### Elastic constants C44 of crystals that contain phosphorus

Here we list elastic constants C44 for 8 crystals that contain phosphorus. The calculations used PBE and were run in the unnamed code. Note on mean atomic mass: it is derived from the formula alone.

```
crystal	C44 (GPa)	mean atomic mass (u)
NiPb3P4 (I-42m)	27	101
BeSnP2 (I-42d)	62	47
In2AsP (P-4m2)	36	84
Zn3Sb2P4 (P-43m)	3	63
CsAu3PCl (P3m1)	3	132
AlPO4 (I-4)	19	20
GaIn4P5 (I-4m2)	44	68
In2BSb2P (P3m1)	25	86
```

Knowing the mean atomic mass of a crystal here does not help predict its elastic constant C44.